For 13 crystals that contain gold, the table gives the density, density of states near the Fermi level and volume per atom that SIESTA yields at the AM05 level.

```
crystal,structure,density (g/cm³),DOS within 0.2 eV of the Fermi level (states/eV per atom),volume per atom (Å³)
InAuPd2,P4/mmm,13.38,0.18,16.28
Ag2Au3Sn,C2/m,14.38,0.23,17.81
LaAl3Au,I4mm,6.76,0.26,20.46
InCu2Au,P4/mmm,12.11,0.26,15.05
Cu3Au,Cu3Au type,12.58,0.29,12.79
LiCdAu6,P4/mmm,16.02,0.30,16.86
MgAu3,Cu3Au type,14.87,0.30,17.18
Au3Sn,P-6m2,15.48,0.31,19.04
AuSn,NiAs type,11.49,0.33,22.80
Ga2Au2C3,R3m,9.64,0.41,14.02
CuAuO2,R-3m,8.56,0.48,14.19
Au3SnSb2,Cmmm,11.98,0.48,22.02
AuPt3,Cu3Au type,20.99,1.01,15.47
```

Across the table, the density gives no clear guide to the density of states near the Fermi level.